### Calculated maximum atomic spin moment and gap between filled and empty levels of point defects in crystals that contain sulfur

The values below are maximum atomic spin moment and gap between filled and empty levels of 13 point defects in crystals that contain sulfur, computed with HSE06 as implemented in VASP 6.6.1. The crystal structures were relaxed beforehand with a different method, PBEsol.

```
crystal,crystal structure,defect,max. spin moment of an atom (μB),gap between filled and empty levels (eV)
Sc2SO2,P6_3/mmc,25% Ti,0.852,0.000
WS2,–,"14.3% V, sheet",0.744,0.351
ZnS,P6_3mc,12.5% N,0.586,0.000
Zr3Se2S4,–,"Zr vacancy (site 2 of 2), sheet, cell of 26 atoms",0.498,0.000
La2SO2,P-3m1,"25% As, +3% biaxial strain in the (0001) plane",0.348,0.705
CdS,wurtzite,5.56% Sb,0.334,0.109
Mg3Zn4SeS6,Cm,"Zn vacancy (site 1 of 4), cell of 27 atoms",0.330,0.000
SnS2,–,"Sn-on-S antisite, sheet, cell of 36 atoms",0.317,0.795
Mg2SeS,R-3m,"As-doped, cell of 32 atoms",0.302,0.000
MoSeS,–,"25% As, sheet",0.264,0.128
W2MoSe3S3,–,"11.1% P, sheet",0.105,0.556
SnSeS,–,"14.3% Cl, sheet",0.097,0.000
Al2SeS,–,"Al vacancy (next to 1 Al and 3 Se), sheet, cell of 35 atoms",0.084,0.147
```

Sorting by maximum atomic spin moment gives no clear order in gap between filled and empty levels.